Point defects in crystals that contain iron and their calculated gap between filled and empty levels, change in volume per atom and distance to the site's neighbours

This table contains the gap between filled and empty levels, change in volume per atom and distance to the site's neighbours of 11 point defects in crystals that contain iron. All values were obtained from calculations with r2SCAN in the unnamed plane-wave code.

```
crystal	crystal structure	defect	gap between filled and empty levels (eV)	change in volume (%)	mean distance to neighbours (Å)
FeNiSb	R3m	Ag-doped, cell of 24 atoms	0.00	3.110	2.68
ScFeBi2O6	R3	16.7% Cl	0.47	21.329	2.90
FePI	Pmn2_1	Sb-doped, cell of 24 atoms	0.57	3.604	2.51
La3FeO6	R3	16.7% N	1.52	-0.410	1.78
Ti2FeCuO6	R3	Ga-doped, cell of 40 atoms	0.00	-0.520	2.01
Nb2FePtSn2	I-42d	P-doped, cell of 24 atoms	0.00	-1.895	2.78
BiFeO3	R3c	Ag-doped, cell of 30 atoms	0.57	-3.356	2.53
FeSbO4	Cmmm	F-doped, cell of 24 atoms	0.00	1.711	2.17
KFeSe2	C2/c	Co-doped, cell of 32 atoms	0.46	-0.550	2.34
FePS	P2_1/c	Os-doped, cell of 36 atoms	0.64	1.544	2.32
TiFe4Si3	P4/mmm	Sn-doped, cell of 32 atoms	0.15	2.760	2.47
```

The distance to the site's neighbours does not appear to follow the gap between filled and empty levels in any consistent way across this set of crystals.